Calculations with HSEsol in the unnamed code give the electron affinity, minimum direct gap and ionisation energy of the 10 films that contain arsenic shown in the table. Before these calculations, the structures were relaxed with PBEsol.

| crystal | crystal structure | film | electron affinity (eV) | minimum direct gap (eV) | ionisation energy (eV) |
|---|---|---|---|---|---|
| Al4SbAsP2(11-20) | R3m | 4.0 Å | 3.580 | 2.6 | 6.1 |
| Ga2In3As2P3(11-20) | R3m | 8.2 Å | 3.792 | 1.9 | 5.5 |
| Ga4InAs5(11-20) | R3m | 8.1 Å | 3.809 | 1.8 | 5.4 |
| Ga4Sb2AsP(11-20) | – | 8 Å, P at the surface | 3.858 | 1.5 | 5.2 |
| Ga2InAs3(100) | Imm2 | 10.2 Å | 3.893 | 1.6 | 5.3 |
| Ga5As3P2(11-20) | R3m | 7.9 Å | 3.922 | 2.2 | 5.5 |
| GaIn2Sb2As(010) | Imm2 | 13.3 Å | 4.245 | 0.6 | 4.8 |
| AlInSbAs(11-20) | P3m1 | 6.5 Å | 4.266 | 1.6 | 5.5 |
| Ga4Sb2AsN(11-20) | – | 8 Å, N at the surface | 4.293 | 0.6 | 4.9 |
| Al3InSb3As(11-20) | R3m | 13.0 Å | 4.300 | 0.8 | 5.1 |

Averaged over the 4 crystals that contain phosphorus, the minimum direct gap is 2.0 eV, compared with 1.2 eV for the rest. Minimum direct gap and ionisation energy tend to rise together, a larger minimum direct gap mostly going with a higher ionisation energy. The tendency does not hold for Ga4InAs5(11-20) and AlInSbAs(11-20): the minimum direct gap of Ga4InAs5(11-20) is larger (1.8 eV against 1.6 eV), while its ionisation energy is lower (5.4 eV against 5.5 eV).